# Density, volume per atom, Young's modulus and Poisson's ratio, crystals that contain iron

Entries: 9 crystals that contain iron. For each, density, volume per atom, Young's modulus and Poisson's ratio as calculated with PET-OMat-S (UPET).

\begin{tabular}{lrrrr}
\hline
crystal & density (g/cm³) & volume per atom (Å³) & Young's modulus (GPa) & Poisson's ratio \\
\hline
Mn2Fe3Co3 (R-3m) & 8.24 & 11.4 & 218 & 0.27 \\
ZnFeNiAu (Pmm2) & 11.34 & 13.8 & 111 & 0.37 \\
MnIn2FeO6 (P-6m2) & 5.92 & 12.2 & 164 & 0.33 \\
Al3Fe5 (Cmmm) & 6.44 & 11.6 & 208 & 0.25 \\
Fe5Ni3Pt2 (P2/m) & 11.31 & 12.4 & 218 & 0.29 \\
Fe2Ni (Cmcm) & 8.24 & 11.4 & 141 & 0.35 \\
Ga4Fe (Im-3m) & 6.42 & 17.3 & 115 & 0.28 \\
MnFe6 (C2/m) & 8.18 & 11.3 & 207 & 0.27 \\
Li2FeO3 (Cmc2\_1) & 2.92 & 11.1 & 59 & 0.35 \\
\hline
\end{tabular}

Crystals with a higher Young's modulus mostly have a lower Poisson's ratio. Fe5Ni3Pt2 vs MnFe6: the Young's modulus of Fe5Ni3Pt2 is higher (218 GPa vs 207 GPa), its Poisson's ratio higher (0.29 vs 0.27). Contrary to the trend. The 3 crystals that contain manganese average 196 GPa in Young's modulus. The others average 142 GPa.